**Table of volume per atom, minimum direct gap and density for crystals of space group P2_1/c**

I ran PBE calculations in VASP for 11 crystals of space group P2_1/c, and the table collects the resulting volume per atom, minimum direct gap and density. The mean atomic mass column comes from the chemical formula alone, not from the calculations.

```
crystal   volume per atom (Å³)  mean atomic mass (u)  minimum direct gap (eV)  density (g/cm³)
K2SnBr6                  36.30                    75                    1.809            3.437
Na2ZnO2                  13.64                    29                    1.454            3.490
LiCoF4                   11.21                    24                    0.391            3.503
Na2ZnSe2                 24.85                    54                    1.700            3.599
SnSe2O6                  17.58                    41                    3.324            3.912
LiYO2                    13.18                    32                    4.200            4.028
RuP4                     15.62                    45                    0.820            4.784
GeTe2O6                  15.83                    47                    3.862            4.939
MgBeTe4                  26.41                    91                    0.575            5.698
HfS2                     20.35                    81                    1.199            6.599
LuTaO4                   12.61                    70                    3.783            9.216
```

If you compare mean atomic masses and volumes per atom, the crystals with the higher mean atomic masses mostly also have the larger volumes per atom. LuTaO4 goes against this. Its mean atomic mass is higher than that of SnSe2O6 (70 u against 41 u), yet its volume per atom is smaller (12.61 Å³ against 17.58 Å³).

At the top end of the volume per atom column sits K2SnBr6 with 36.30 Å³. At the bottom end sits LiCoF4 with 11.21 Å³. Splitting the table helps here: the 5 crystals that contain oxygen average 14.57 Å³ in volume per atom, the others 22.46 Å³.